**Films with (100) faces that contain phosphorus: computed electron affinity and mean nearest-neighbour distance**

The table lists 15 films with (100) faces that contain phosphorus. For each, the electron affinity and mean nearest-neighbour distance come from r2SCAN calculations run in VASP 6.6.1.

| crystal | crystal structure | film | electron affinity (eV) | mean nearest-neighbour distance (Å) |
|---|---|---|---|---|
| Ga3Sb2P(100) | Imm2 | 8.3 Å | 3.93 | 2.4436 |
| In5Sb3P2(100) | Imm2 | 8.9 Å | 3.75 | 2.6268 |
| Al4InSb4P(100) | I-4 | 14.4 Å | 4.48 | 2.5746 |
| Al2BAsP2(100) | I-4m2 | 7.3 Å | 4.74 | 2.1813 |
| Ga5P4N(100) | Imm2 | 3.7 Å | 3.63 | 2.1125 |
| Ga5As4P(100) | Imm2 | 7.9 Å | 3.93 | 2.3943 |
| In3SbAsP(100) | Imm2 | 6.5 Å | 4.45 | 2.6354 |
| Ga5As2P3(100) | C2 | 8.7 Å | 3.75 | 2.4232 |
| Ga2InAs2P(100) | Imm2 | 6.1 Å | 4.65 | 2.4127 |
| BPS4(100) | I-4 | 5.3 Å | 3.39 | 1.9298 |
| NiSi2P3(100) | Imm2 | 7.0 Å | 5.38 | 2.2028 |
| Al2PN(100) | P-4m2 | 16.0 Å | 3.98 | 2.0488 |
| Al5As3P2(100) | I-4m2 | 4.0 Å | 3.58 | 2.3312 |
| Al3As2P(100) | I-4m2 | 10.0 Å | 4.49 | 2.3906 |
| AlGa2P3(100) | C2 | 17.3 Å | 4.23 | 2.3466 |

Of the crystals in the table, In3SbAsP(100) has the largest mean nearest-neighbour distance, 2.6354 Å, and BPS4(100) the smallest mean nearest-neighbour distance, 1.9298 Å. In this table the electron affinity and the mean nearest-neighbour distance show no clear relation.